Summary of formation energy and net spin moment per atom for crystals of space group Cmmm that contain iron

Below are the formation energy and net spin moment per atom of 9 crystals of space group Cmmm that contain iron, as calculated using PBEsol in the unnamed code. Mean atomic masses are taken from the formulae rather than from the calculations.

```
crystal,formation energy (eV/atom),mean atomic mass (u),net moment per atom (μB)
Fe6Ni3Ir2Ru,0.11,83,1.429
Fe7Co,0.00,56,2.217
FeCoNi6,-0.03,58,1.057
FeNi6Pt,-0.06,75,0.869
Al3Fe4Ni,-0.21,45,0.158
Al3Fe5,-0.27,45,0.415
Fe2SeO,-0.49,52,0.000
Fe4WTeO12,-1.44,40,0.260
NbFeO4,-2.06,35,0.000
```

There is a general tendency for the net spin moment per atom to be larger where the formation energy is higher. This does not hold for every pair. Fe6Ni3Ir2Ru has the higher formation energy (0.11 eV/atom against 0.00 eV/atom for Fe7Co), yet its net spin moment per atom is smaller: 1.429 μB against 2.217 μB. The 3 crystals that contain oxygen have a mean net spin moment per atom of 0.087 μB, against 1.024 μB for the remainder.